Calculated density of states near the Fermi level, substitution energy and change in volume per atom of point defects in crystals that contain carbon

The table lists 8 point defects in crystals that contain carbon with their density of states near the Fermi level, substitution energy and change in volume per atom, calculated with PBEsol in VASP.

| crystal | crystal structure | defect | DOS within 0.4 eV of the Fermi level (states/eV per atom) | substitution energy (eV) | change in volume (%) |
|---|---|---|---|---|---|
| Nb2AsC | P6_3/mmc | Ge-doped, cell of 32 atoms | 0.35 | 0.43 | -0.047 |
| Zr4Al2CS | P-3m1 | N-doped, cell of 32 atoms | 0.45 | -2.25 | -0.821 |
| Zr3HfC3N | R3m | Na-doped, cell of 32 atoms | 0.17 | 5.34 | 0.483 |
| In2Fe2SeC | P4mm | S-doped, cell of 24 atoms | 0.57 | -0.39 | -0.995 |
| TaNbC | P3m1 | V-doped, cell of 27 atoms | 0.40 | 0.36 | -1.128 |
| ZrHfC2 | P4/mmm | Ti-doped, cell of 32 atoms | 0.15 | 0.43 | -1.302 |
| Hf2TiCN2 | P-3m1 | Zr-doped, cell of 24 atoms | 0.33 | 0.20 | 0.428 |
| HfTiC | Cmmm | V-doped, cell of 24 atoms | 0.59 | 0.31 | -1.046 |

Where the substitution energy is higher, the density of states near the Fermi level is mostly lower. V-doped TaNbC and Zr-doped Hf2TiCN2 run against this. V-doped TaNbC has the higher substitution energy (0.36 eV against 0.20 eV), but its density of states near the Fermi level, 0.40 states/eV per atom, is higher than the 0.33 states/eV per atom of Zr-doped Hf2TiCN2. The tendency is also not followed by V-doped HfTiC when compared with N-doped Zr4Al2CS. Although a higher substitution energy is recorded for V-doped HfTiC (0.31 eV, against -2.25 eV for N-doped Zr4Al2CS), its density of states near the Fermi level of 0.59 states/eV per atom is higher than that of N-doped Zr4Al2CS, which is 0.45 states/eV per atom. All defects were taken as neutral. Their energies refer to atoms exchanged with the pure elements.